This table contains calculated values of the lattice parameter c, mean nearest-neighbour distance and band gap for 6 crystals of space group R-3. The calculations were made with PBEsol+D3(BJ) in SIESTA 5.4.2.

\begin{tabular}{lrrr}
\hline
crystal & c (Å) & mean nearest-neighbour distance (Å) & band gap (eV) \\
\hline
ZnSiO3 & 13.5799 & 1.8157 & 4.25 \\
ZnGeO3 & 13.6425 & 1.9075 & 2.34 \\
ZnSnO3 & 13.8428 & 2.0325 & 1.30 \\
ZnCdC2O6 & 15.3716 & 1.4775 & 3.41 \\
AlGaS3 & 16.3575 & 2.3677 & 1.67 \\
GaInS3 & 17.0781 & 2.4354 & 0.52 \\
\hline
\end{tabular}

The largest lattice parameter c in the table is found for GaInS3 (17.0781 Å), the smallest for ZnSiO3 (13.5799 Å). Crystals with a larger lattice parameter c tend to have a smaller band gap. ZnCdC2O6 does not follow this tendency. Compared with ZnGeO3, it has the larger lattice parameter c (15.3716 Å against 13.6425 Å), but the larger band gap (3.41 eV against 2.34 eV). The lattice parameter c rises steadily in the series ZnSiO3 13.5799 Å, ZnGeO3 13.6425 Å, ZnSnO3 13.8428 Å, in which a single element is replaced by the next one down its group.